## Nitrogen-doped crystals: distance to the site's neighbours and gap between filled and empty levels

The table lists the distance to the site's neighbours and gap between filled and empty levels of 17 nitrogen-doped crystals, calculated with r2SCAN in the unnamed plane-wave code.

```
crystal	crystal structure	defect	mean distance to neighbours (Å)	gap between filled and empty levels (eV)
Na3InP2O8	C2/m	N-doped, cell of 42 atoms	1.6415	1.576
MnAlO3	P-1	N-doped, cell of 30 atoms	1.9039	1.044
Cu2GeSe2S	Cmc2_1	N-doped, cell of 36 atoms	1.9478	0.000
Zn3CdO4	P3m1	N-doped, cell of 48 atoms	1.9520	0.000
MgCr2O4	I4_1/amd	N-doped, cell of 28 atoms	1.9607	0.512
Zn3Hg2S5	R3m	N-doped, cell of 30 atoms	1.9654	0.000
Zn6TeSe3S2	P2	N-doped, cell of 24 atoms	1.9841	0.000
Lu2TaNbO8	P2	N-doped, cell of 24 atoms	1.9896	1.249
Ag2O	Pn-3m	N-doped, cell of 24 atoms	2.0023	0.000
Ag4SO	P-43m	N-doped, cell of 24 atoms	2.0162	0.000
Al4SbAs2P	P-42m	N-doped, cell of 64 atoms	2.0242	0.781
Os3Sn15O14	Cm	N-doped, cell of 32 atoms	2.0324	0.000
KNbO3	Amm2	N-doped, cell of 40 atoms	2.0439	0.857
ZrHf3O8	Pmm2	N-doped, cell of 24 atoms	2.0807	0.932
Ga5InP6	Cm	N-doped, cell of 24 atoms	2.1188	0.294
ZrO2	Pca2_1	N-doped, cell of 24 atoms	2.1717	1.657
Sc2O3	R-3c	N-doped, cell of 40 atoms	2.1807	1.505
```

Of the crystals in the table, N-doped Sc2O3 has the largest distance to the site's neighbours at 2.1807 Å, and N-doped Na3InP2O8 has the smallest, at 1.6415 Å. No consistent pattern links the gap between filled and empty levels to the distance to the site's neighbours in these data.